Bulk modulus and shear modulus for a set of crystals that contain rubidium

Given: the bulk modulus and shear modulus of 12 crystals that contain rubidium, as calculated with PBEsol in the unnamed plane-wave code.

| crystal | structure | bulk modulus (GPa) | shear modulus (GPa) |
|---|---|---|---|
| Rb2SnCl6 | Fm-3m | 12.7 | 7 |
| Rb3Mo2Cl9 | P6_3/mmc | 12.8 | 6 |
| Rb4CdAsP | R3m | 14.9 | 7 |
| CsRbPb2Br6 | Pmn2_1 | 15.5 | 7 |
| RbSr2AsBr2 | P-6m2 | 25.1 | 14 |
| RbPb2AsBr2 | P-6m2 | 30.2 | 13 |
| RbSn2AsBr2 | P-6m2 | 31.4 | 13 |
| RbGe2AsBr2 | P-6m2 | 36.1 | 17 |
| RbKBi2F8 | P2/m | 47.1 | 22 |
| CsRbBi2F8 | P2/m | 47.5 | 20 |
| RbMnF3 | cubic perovskite | 69.2 | 31 |
| RbK2Nb3O9 | P3m1 | 122.0 | 41 |

Crystals with a higher shear modulus mostly have a higher bulk modulus. The tendency does not hold for RbSr2AsBr2 against RbSn2AsBr2. With a shear modulus of 14 GPa against 13 GPa, RbSr2AsBr2 still has a bulk modulus of 25.1 GPa, which is lower than the 31.4 GPa of RbSn2AsBr2. Across RbGe2AsBr2 36.1 GPa, RbSn2AsBr2 31.4 GPa, RbPb2AsBr2 30.2 GPa, where one element moves down its group, the bulk modulus drops step by step.